### Volume per atom, minimum optical phonon frequency, maximum zone-centre phonon frequency without LO shift and density of elemental crystals

The volume per atom, minimum optical phonon frequency, maximum zone-centre phonon frequency without LO shift and density of 11 elemental crystals follow. They were calculated with CP2K, using rev-vdW-DF2.

| crystal | volume per atom (Å³) | min. optical phonon at Γ (cm⁻¹) | max. phonon at Γ, no LO shift (cm⁻¹) | density (g/cm³) |
|---|---|---|---|---|
| Ru (hcp) | 13.63 | 193.6 | 261.12 | 12.3 |
| Ta (P6/mmm) | 18.34 | -111.9 | 149.68 | 16.4 |
| C (Fmmm) | 8.79 | 842.4 | 1561.63 | 2.3 |
| Ge (P6_3/mmc) | 24.21 | 47.0 | 270.01 | 5.0 |
| Au (P6_3/mmc) | 17.57 | 32.6 | 147.37 | 18.6 |
| Ag (P6_3/mmc) | 17.52 | 51.2 | 170.96 | 10.2 |
| In (hcp) | 27.54 | 47.5 | 119.72 | 6.9 |
| Hf (hcp) | 22.42 | 66.0 | 79.25 | 13.2 |
| Os (hcp) | 14.05 | 164.9 | 221.79 | 22.5 |
| Al (hcp) | 16.75 | 124.1 | 278.33 | 2.7 |
| Si (I4_1/amd) | 15.49 | 142.6 | 315.98 | 3.0 |

As a rule, the density is lower where the maximum zone-centre phonon frequency without LO shift is higher. The rule is not strict. An exception: Os has a higher maximum zone-centre phonon frequency without LO shift than In (221.79 cm⁻¹ against 119.72 cm⁻¹). Its density is higher all the same (22.5 g/cm³ against 6.9 g/cm³). Of all entries, C has the highest maximum zone-centre phonon frequency without LO shift: 1561.63 cm⁻¹. At the other end is Hf, with 79.25 cm⁻¹.

The table marks imaginary frequencies with a negative sign. One such frequency is enough: the structure is not stable in this form.